The table below lists the Young's modulus and elastic constant C12 of 21 crystals of two elements, all calculated with MACE-MPA-0+D3(BJ) in MACE.

```
crystal	Young's modulus (GPa)	C12 (GPa)
SiC (zinc blende)	389	158.9
NbP (I4_1md)	317	199.5
GeC (zinc blende)	278	129.3
Lu2O3 (R-3c)	210	142.2
BAs (wurtzite)	210	122.4
Y2O3 (R-3c)	157	131.0
SnC (zinc blende)	135	143.7
WSe2 (R3m)	103	33.2
Sn3N4 (P6_3/m)	100	113.8
SiO2 (P3_121)	93	9.8
WS2 (R3m)	92	56.1
GeO2 (Fd-3m)	84	91.9
HfSe2 (CdI2 type)	60	13.5
ZrSe2 (CdI2 type)	56	13.8
B2S3 (P3_121)	48	16.7
Bi2Te3 (R-3m)	48	23.7
Bi2Se3 (R-3m)	42	30.0
SnO2 (Fd-3m)	30	61.8
TiO2 (P3_121)	26	6.6
CdI2 (P4_2/nmc)	16	2.4
HgI2 (P4_2/nmc)	8	4.2
```

By and large, the higher the Young's modulus, the higher the elastic constant C12. SiO2 and SnO2 go against this tendency. SiO2 has the higher Young's modulus (93 GPa against 30 GPa), yet its elastic constant C12 is lower than that of SnO2: 9.8 GPa compared with 61.8 GPa. In the series SiC 158.9 GPa, GeC 129.3 GPa, SnC 143.7 GPa, only one element changes, moving down its group, yet the elastic constant C12 neither rises nor falls all the way. Looking at elastic constant C12 alone, NbP leads with 199.5 GPa, and CdI2 trails with 2.4 GPa. Split the table in two. The 3 crystals that contain carbon average 144.0 GPa in elastic constant C12, the remainder 59.6 GPa.